# Density of states near the Fermi level and work function for a set of films with (0001) faces that contain silicon

For 12 films with (0001) faces that contain silicon, density of states near the Fermi level and work function were calculated with PBE using VASP. The results are given below.

\begin{tabular}{lrrrr}
\hline
crystal & crystal structure & film & DOS within 0.2 eV of the Fermi level (states/eV per atom) & work function (eV) \\
\hline
ZnIr2Si2(0001) & P-3m1 & 16.5 Å & 0.35 & 5.077 \\
AlCo2Si2(0001) & P-3m1 & 18.5 Å & 0.28 & 4.907 \\
Nb2MoSi6(0001) & – & 13 Å, Mo at the surface & 0.53 & 4.428 \\
TaSi2(0001) & P6\_222 & 4.4 Å & 0.60 & 4.348 \\
Pt2Si3(0001) & P6\_3/mmc & 18.1 Å & 0.32 & 4.324 \\
TaSiGe(0001) & P3\_212 & 13.4 Å & 0.63 & 4.314 \\
TaNb2Si6(0001) & – & 13 Å, Ta at the surface & 0.68 & 4.212 \\
GaMoSi(0001) & P3\_212 & 6.6 Å & 0.82 & 4.147 \\
VSi2(0001) & P6\_222 & 8.5 Å & 1.00 & 4.133 \\
NbSi2(0001) & P6\_422 & 13.2 Å & 0.69 & 4.046 \\
Hf5Si4Sn6(0001) & – & 13 Å, Si at the surface & 0.64 & 3.766 \\
HfNb2Si6(0001) & – & 13 Å, Hf at the surface & 0.57 & 3.551 \\
\hline
\end{tabular}

A larger work function mostly goes with a lower density of states near the Fermi level in this table. TaNb2Si6(0001) and HfNb2Si6(0001) do not follow this tendency. TaNb2Si6(0001) has the larger work function (4.212 eV against 3.551 eV), but its density of states near the Fermi level is higher (0.68 states/eV per atom against 0.57 states/eV per atom). Likewise, GaMoSi(0001) has a larger work function than Hf5Si4Sn6(0001) (4.147 eV against 3.766 eV) and yet a density of states near the Fermi level that is higher (0.82 states/eV per atom against 0.64 states/eV per atom).